# Crystals that contain indium: mean nearest-neighbour distance, elastic constant C44 and maximum zone-centre phonon frequency without LO shift

The table lists 9 crystals that contain indium with their mean nearest-neighbour distance, elastic constant C44 and maximum zone-centre phonon frequency without LO shift. All values come from MACE-MPA-0+D3(BJ) calculations run in MACE 0.3.16.

| crystal | mean nearest-neighbour distance (Å) | C44 (GPa) | max. phonon at Γ, no LO shift (cm⁻¹) |
|---|---|---|---|
| InSe (P-6m2) | 2.66 | 9 | 223 |
| In5Sb2AsP2 (R3m) | 2.63 | 15 | 321 |
| InAgSe2 (P-4m2) | 2.63 | 13 | 198 |
| Ga2In2TeSe3 (P3m1) | 2.60 | 12 | 268 |
| AlGaInAs3 (P3m1) | 2.48 | 23 | 349 |
| Ga3In5S8 (P3m1) | 2.47 | 10 | 317 |
| LiInO2 (R-3m) | 2.21 | 40 | 489 |
| GaInCu2O4 (P-3m1) | 1.92 | 24 | 679 |
| Al3InO6 (R-3) | 1.89 | 62 | 680 |

The elastic constant C44 and the maximum zone-centre phonon frequency without LO shift tend to move together. A higher elastic constant C44 usually comes with a higher maximum zone-centre phonon frequency without LO shift. There can be exceptions. Compare InAgSe2 with Ga3In5S8. The elastic constant C44 is 13 GPa for InAgSe2 and 10 GPa for Ga3In5S8. The maximum zone-centre phonon frequency without LO shift is 198 cm⁻¹ for InAgSe2 and 317 cm⁻¹ for Ga3In5S8. So here the trend breaks, since the maximum zone-centre phonon frequency without LO shift of InAgSe2 is lower.

Look at the 3 crystals that contain oxygen. On average their elastic constant C44 is 42 GPa. For the rest it is 14 GPa. In the table, Al3InO6 has the highest elastic constant C44. That value is 62 GPa. At the other end sits InSe, with 9 GPa.